For 16 crystals of four elements, the table gives the maximum zone-centre phonon frequency without LO shift and density as calculated with MACE-MPA-0+D3(BJ) in MACE.

```
crystal     structure  max. phonon at Γ, no LO shift (cm⁻¹)  density (g/cm³)
HgPbTeSe          R3m                                   140            7.313
BiSbTe2S         C2/m                                   231            6.809
MgZn2CdSe4         Pm                                   282            4.829
LiZr2BiS6        Pmm2                                   393            3.845
KYPb2O6         I-42m                                   611            7.247
TaNbTl2O6      P4/mmm                                   692            9.545
BaSrNb4O12       P2/m                                   735            4.748
HfTiPb2O6        P4mm                                   738            8.988
BaSrTi2O6          Cm                                   751            5.510
KLaHf2O6        I-42m                                   769            7.718
BaSrHf2O6         R3m                                   815            7.866
CaSc2HfO6      P4/mmm                                   834            5.385
Ta2AgBiO7      P4/mmm                                   889            8.039
KNaSeO4         P-3m1                                   900            3.161
Hf2SiPbO8       I-4m2                                   912            8.035
NaCuH2O2           C2                                  3461            2.946
```

The maximum zone-centre phonon frequency without LO shift says little about the density in this set of crystals. NaCuH2O2 tops the table in maximum zone-centre phonon frequency without LO shift with 3461 cm⁻¹, while HgPbTeSe is at the bottom with 140 cm⁻¹.